# Calculated mean nearest-neighbour distance and surface energy for films that contain germanium

The table below lists mean nearest-neighbour distance and surface energy for 8 films that contain germanium. All values were calculated with r2SCAN in the unnamed plane-wave code.

| crystal | crystal structure | film | mean nearest-neighbour distance (Å) | surface energy (J/m²) |
|---|---|---|---|---|
| Rh2SiGe(010) | Pmc2_1 | 6.4 Å | 2.31 | 2.3 |
| CoGe(100) | C2/m | 11.4 Å | 2.34 | 1.8 |
| Ni3Ge(311) | Cu3Au type | 6.4 Å | 2.35 | 2.2 |
| NiPtGe2(010) | Pmn2_1 | 11.2 Å | 2.42 | 1.7 |
| NiPdGe(001) | P4/nmm | 6.2 Å | 2.47 | 1.2 |
| Sc2GeTe3Se(010) | Imm2 | 5.8 Å | 2.70 | 0.2 |
| GeSnSb2Te5(010) | Cm | 9.3 Å | 2.85 | 0.2 |
| GeSn4Te5(100) | I4 | 19.7 Å | 2.91 | 0.2 |

Surface energy and mean nearest-neighbour distance mostly move in opposite directions. Where the surface energy is higher, the mean nearest-neighbour distance is usually smaller. Ni3Ge(311) is one case that doesn't fit. Its surface energy of 2.2 J/m² is higher than the 1.8 J/m² of CoGe(100). Its mean nearest-neighbour distance of 2.35 Å is larger than the 2.34 Å of CoGe(100). The 3 crystals that contain tellurium have a mean surface energy of 0.2 J/m². The others average 1.8 J/m².